Densities of crystals that contain germanium

The following table collects calculated densities for 10 crystals that contain germanium. We obtain them with PBE in the unnamed plane-wave code. The formula alone fixes the mean atomic mass, so this column does not depend on the calculations.

<table>
<tr><th>crystal</th><th>structure</th><th>mean atomic mass (u)</th><th>density (g/cm³)</th></tr>
<tr><td>Si6Ge</td><td>C2/m</td><td>34.4</td><td>3.5</td></tr>
<tr><td>Si2Ge</td><td>CdI2 type</td><td>42.9</td><td>4.2</td></tr>
<tr><td>GeN</td><td>Imm2</td><td>43.3</td><td>4.7</td></tr>
<tr><td>Si2Ge3</td><td>P3m1</td><td>54.8</td><td>4.7</td></tr>
<tr><td>SiGe3</td><td>Im-3m</td><td>61.5</td><td>5.4</td></tr>
<tr><td>SiGe4</td><td>Cmmm</td><td>63.7</td><td>4.1</td></tr>
<tr><td>NiGe2</td><td>Pn-3m</td><td>68.0</td><td>5.1</td></tr>
<tr><td>Cr2MoGe6</td><td>Immm</td><td>70.6</td><td>8.1</td></tr>
<tr><td>GaGe2</td><td>I4/mmm</td><td>71.7</td><td>5.5</td></tr>
<tr><td>ZrGe</td><td>Pnma</td><td>81.9</td><td>7.2</td></tr>
</table>

The density ranges from 3.5 g/cm³ for Si6Ge to 8.1 g/cm³ for Cr2MoGe6. Crystals with a higher density mostly have a higher mean atomic mass as well.

The tendency does not hold for GeN and SiGe4. Although GeN has a higher density (4.7 g/cm³ against 4.1 g/cm³), its mean atomic mass is lower than that of SiGe4 (43.3 u against 63.7 u). Density divides the mean atomic mass by the volume per atom. The heavier atoms of SiGe4 raise the numerator, but its volume per atom of 25.9 Å³, against 15.2 Å³ for GeN, raises the denominator even more, so SiGe4 is less dense. On average, the density is 4.4 g/cm³ for the 5 crystals that contain silicon and 6.1 g/cm³ for the rest.

The densities here come from PBE, which usually gives slightly too large volumes and hence slightly too low densities.